Formation energy, Fermi velocity and density of crystals that contain tin

The values of formation energy, Fermi velocity and density shown here for 9 crystals that contain tin were obtained from calculations with r2SCAN+SOC, run in the unnamed code.

```
crystal                formation energy (eV/atom)  mean Fermi velocity (×10⁵ m/s)  density (g/cm³)
GaSn (wurtzite)                            0.1652                           8.062             5.51
MgZnSn (half-Heusler)                     −0.1230                           8.687             5.34
InAuSn2 (P-3m1)                           −0.0513                           9.252             8.69
MgAuSn (half-Heusler)                     −0.4972                           9.814             8.52
MgAgSn (half-Heusler)                     −0.1548                           9.908             6.13
MgCuSn (half-Heusler)                     −0.1888                           9.977             5.82
AuPdSn2 (P-3m1)                           −0.3349                          10.015            10.59
AuSn (NiAs type)                          −0.1391                          11.334            11.50
CuAuSn2 (P-3m1)                           −0.0865                          11.644            10.06
```

The Fermi velocity ranges from 8.062 ×10⁵ m/s for GaSn to 11.644 ×10⁵ m/s for CuAuSn2. There is a general tendency for a higher Fermi velocity to go with a higher density. The tendency does not hold for MgCuSn and InAuSn2. Although the Fermi velocity of MgCuSn is higher (9.977 ×10⁵ m/s compared with 9.252 ×10⁵ m/s), its density of 5.82 g/cm³ is lower than the 8.69 g/cm³ of InAuSn2. A steady decrease in Fermi velocity appears in the series MgCuSn 9.977 ×10⁵ m/s, MgAgSn 9.908 ×10⁵ m/s, MgAuSn 9.814 ×10⁵ m/s, in which only one element changes, each time to the next member of its group. MgAgSn and AuPdSn2 have nearly the same Fermi velocity (9.908 ×10⁵ m/s and 10.015 ×10⁵ m/s), yet their densities differ clearly: 6.13 g/cm³ and 10.59 g/cm³.